This table holds the heat capacity at 300 K, entropy at 298 K and shear modulus of 8 crystals that contain scandium. The numbers come from PET-OMAD-S calculations run in UPET.

| crystal | structure | isobaric heat capacity at 300 K (J/(K·mol of atoms)) | entropy at 298 K (J/(K·mol of atoms)) | shear modulus (GPa) |
|---|---|---|---|---|
| ScAlN2 | C2/m | 18 | 13 | 81.88 |
| ScTiN2 | P4/mmm | 18 | 14 | 175.93 |
| YScGaN3 | P3m1 | 20 | 20 | 72.50 |
| YScS2 | P4/mmm | 23 | 28 | 46.41 |
| LuMg3Sc2 | P-3m1 | 24 | 35 | 22.68 |
| ScPdSb | half-Heusler | 24 | 35 | 44.13 |
| ScPd3 | Cu3Au type | 24 | 35 | 62.13 |
| ScPd2Sn | Heusler | 25 | 41 | 37.07 |

ScTiN2 has the highest shear modulus in the table, with 175.93 GPa. LuMg3Sc2 has the lowest shear modulus, with 22.68 GPa. Compare the shear modulus and heat capacity at 300 K columns. Mostly, where the shear modulus is higher, the heat capacity at 300 K is lower. Not all crystals follow it. ScPd3 has a higher shear modulus than YScS2, 62.13 GPa versus 46.41 GPa. Its heat capacity at 300 K, however, is higher: 24 J/(K·mol of atoms) versus 23 J/(K·mol of atoms). 3 crystals in the table contain nitrogen. Their mean shear modulus is 110.10 GPa. For the others, the mean is 42.48 GPa.